### Volume per atom and density of states near the Fermi level across crystals of space group I4/mmm

The table lists volume per atom and density of states near the Fermi level for 13 crystals of space group I4/mmm, calculated with optB88-vdW in VASP 6.6.1.

```
crystal   volume per atom (Å³)  DOS within 0.2 eV of the Fermi level (states/eV per atom)
V7Cu                    13.123                                                       1.27
V7Co                    12.756                                                       0.93
NbRe2                   16.081                                                       0.83
W2Mo                    15.958                                                       0.54
LuRu2Si2                16.365                                                       0.50
LaCo2B2                 13.248                                                       0.44
LaRu2Si2                18.004                                                       0.44
PdBi2                   25.326                                                       0.42
HfNb2N3                 11.362                                                       0.37
Zr2HfN3                 11.982                                                       0.32
Cu                      12.017                                                       0.31
LaMo2B2                 15.796                                                       0.29
WSi2                    13.818                                                       0.09
```

Volume per atom and density of states near the Fermi level show no clear relation in this table.